A comparison of basal-plane phonon-limited resistivity at 300 K and mean nearest-neighbour distance across crystals that contain scandium

This section turns to 6 crystals that contain scandium, whose basal-plane phonon-limited resistivity at 300 K and mean nearest-neighbour distance were computed with r2SCAN as implemented in the unnamed code and are listed in the table that follows.

```
crystal	structure	basal-plane phonon-limited resistivity at 300 K (μΩ cm)	mean nearest-neighbour distance (Å)
ScTiN2	P4/nmm	45.3	2.120
Sc2AsSe	R-3m	18.0	2.712
ScTiSi	P4/nmm	35.1	2.728
ScAg2	I4/mmm	8.8	2.906
ScAu2	I4/mmm	9.6	2.867
Sc2GeS	R-3m	24.4	2.690
```

Within this set, ScAg2 has the largest mean nearest-neighbour distance, at 2.906 Å, whereas ScTiN2 has the smallest mean nearest-neighbour distance, at 2.120 Å. The mean nearest-neighbour distance and the basal-plane phonon-limited resistivity at 300 K tend to run in opposite directions here: a larger mean nearest-neighbour distance usually goes together with a lower basal-plane phonon-limited resistivity at 300 K. An exception can be seen in ScTiSi compared with Sc2AsSe, since ScTiSi has a larger mean nearest-neighbour distance (2.728 Å as opposed to 2.712 Å) but a higher basal-plane phonon-limited resistivity at 300 K (35.1 μΩ cm as opposed to 18.0 μΩ cm). Sc2AsSe and ScTiSi share almost the same mean nearest-neighbour distance (2.712 Å as against 2.728 Å), and yet the basal-plane phonon-limited resistivity at 300 K of Sc2AsSe, 18.0 μΩ cm, stands clearly apart from the 35.1 μΩ cm of ScTiSi.